Calculations with PBE in GPAW give the mean nearest-neighbour distance and minimum optical phonon frequency of the 14 crystals of space group P-4m2 shown in the table.

| crystal | mean nearest-neighbour distance (Å) | min. optical phonon at Γ (cm⁻¹) |
|---|---|---|
| GeSnO4 | 1.94 | 109 |
| Al3InAs4 | 2.51 | 57 |
| InBAs2 | 2.30 | 75 |
| Hg2SeS | 2.64 | 22 |
| Al3BAs4 | 2.37 | 77 |
| Cd2TeS | 2.66 | 43 |
| ZrHfSe4 | 2.69 | −47 |
| AlSbP2 | 2.47 | 72 |
| HgCdSe2 | 2.69 | 29 |
| GaSbAs2 | 2.60 | 38 |
| YGaN2 | 2.10 | 161 |
| Si2GeC | 2.09 | 145 |
| GaIn3Sb2As2 | 2.69 | 42 |
| MgCuS2 | 2.34 | 100 |

Crystals with a larger mean nearest-neighbour distance generally have a lower minimum optical phonon frequency. The tendency does not hold for GaIn3Sb2As2 and Hg2SeS: the mean nearest-neighbour distance of GaIn3Sb2As2 is larger (2.69 Å against 2.64 Å), while its minimum optical phonon frequency is higher (42 cm⁻¹ against 22 cm⁻¹). The mean nearest-neighbour distance of Cd2TeS (2.66 Å) is close to that of ZrHfSe4 (2.69 Å), while the minimum optical phonon frequency is 43 cm⁻¹ and −47 cm⁻¹ respectively.

The table reports imaginary phonon frequencies with a negative sign. A structure with such a frequency is not stable in the form considered.